### Basal-plane product of resistivity and mean free path, Drude plasma energy and Fermi velocity for crystals of two elements

Below are basal-plane product of resistivity and mean free path, Drude plasma energy and Fermi velocity for 9 crystals of two elements. The values were computed with vdW-DF-cx, using SIESTA. Mean atomic mass is fixed by the formula and is not a calculated quantity.

```
crystal  structure  basal-plane product of resistivity and mean free path (×10⁻¹⁶ Ω m²)  mean atomic mass (u)  Drude plasma energy (eV)  mean Fermi velocity (×10⁵ m/s)
TiAl        P4/mmm                                                                8.207                    37                     4.890                            3.70
NbS2           R3m                                                               10.462                    52                     3.139                            2.44
TaS2           R3m                                                               10.950                    82                     3.037                            2.75
SbI2        I4/mmm                                                               15.372                   125                     3.998                            5.47
CuIr        P4/mmm                                                                4.010                   128                     7.516                            3.37
LaI2        I4/mmm                                                               25.953                   131                     2.513                            4.46
NbIr        P4/mmm                                                                5.594                   143                     7.928                            6.27
PtTe2    CdI2 type                                                               15.856                   150                     4.716                            5.91
BiI2        I4/mmm                                                               15.429                   154                     3.965                            5.39
```

NbIr has the highest Drude plasma energy in the table (7.928 eV), LaI2 the lowest (2.513 eV). The table shows a tendency toward a lower Drude plasma energy in crystals with a larger basal-plane product of resistivity and mean free path.

Against the tendency: basal-plane product of resistivity and mean free path 15.856 ×10⁻¹⁶ Ω m² for PtTe2 and 10.462 ×10⁻¹⁶ Ω m² for NbS2, Drude plasma energy 4.716 eV and 3.139 eV. The Drude plasma energy of PtTe2 is thus higher despite its larger basal-plane product of resistivity and mean free path. The 3 crystals that contain iodine have a mean Drude plasma energy of 3.492 eV, the others one of 5.204 eV.